With PET-MAD-S 1.6 in UPET, we calculate the density and mean nearest-neighbour distance of 20 crystals of space group I4/mmm and list them below.

| crystal | density (g/cm³) | mean nearest-neighbour distance (Å) |
|---|---|---|
| Ba2MgI2Cl4 | 3.5 | 2.69 |
| Cs2MgH2F2 | 4.2 | 2.29 |
| Ti3CN2 | 5.2 | 2.11 |
| Si2Bi2O | 5.3 | 2.13 |
| Ti2VCN2 | 5.5 | 2.07 |
| In2TeS2 | 5.8 | 2.85 |
| Sn4PbTe5 | 6.6 | 3.19 |
| SrLaBi | 6.6 | 3.45 |
| In3Sb2P | 6.7 | 2.82 |
| Zr2Zn | 6.7 | 2.92 |
| BaFe2As2 | 6.8 | 2.52 |
| Zr2Cu | 7.0 | 2.85 |
| Co2Pt3Si10 | 7.5 | 2.37 |
| LaFe2Ge2 | 7.6 | 2.51 |
| Pb5Te3S2 | 7.7 | 3.03 |
| Cu2Ru | 10.2 | 2.55 |
| Cu2Rh | 10.3 | 2.53 |
| Hf3TiN4 | 11.9 | 2.23 |
| NbW2 | 15.3 | 2.77 |
| Pt4Ru | 19.6 | 2.72 |

We find the highest density for Pt4Ru, at 19.6 g/cm³, and the lowest density for Ba2MgI2Cl4, at 3.5 g/cm³. In this table, the mean nearest-neighbour distance and the density show no clear relation.